**Calculated maximum gap near the Fermi level and distance to the site's neighbours of point defects in crystals that contain selenium**

We begin with a table of 10 point defects in crystals that contain selenium, giving the maximum gap near the Fermi level and distance to the site's neighbours of each as calculated with r2SCAN in the unnamed program.

```
crystal,crystal structure,defect,max. gap near the Fermi level (eV),mean distance to neighbours (Å)
CdSe,zinc blende,"Mg-doped, cell of 32 atoms",1.16,2.581
Sr5TeSe4,I4/m,"S-doped, cell of 40 atoms",2.53,3.110
In2Ag2Se3S,C2,"Cl-doped, cell of 32 atoms",0.49,2.869
ZrPtSnSe6,–,"Bi-doped, sheet, cell of 36 atoms",0.95,2.844
In2SeS,–,"Sb-doped, sheet, cell of 36 atoms",1.72,2.843
ThSeO,P4/nmm,"Te-doped, cell of 24 atoms",1.13,3.333
CdAg2SnSeS3,Cm,8.33% Cl,0.32,2.776
InSe,–,"Ga-doped, sheet, cell of 32 atoms",2.03,2.525
Bi3SbTe3Se3,–,"Br-doped, sheet, cell of 20 atoms",0.89,3.085
Cu2ZnSnSe4,I-4,"Hf-doped, cell of 32 atoms",0.37,2.536
```

Setting the maximum gap near the Fermi level against the distance to the site's neighbours, we find no consistent pattern in these crystals. Looking down the distance to the site's neighbours column, the values run from 2.525 Å for Ga-doped InSe up to 3.333 Å for Te-doped ThSeO.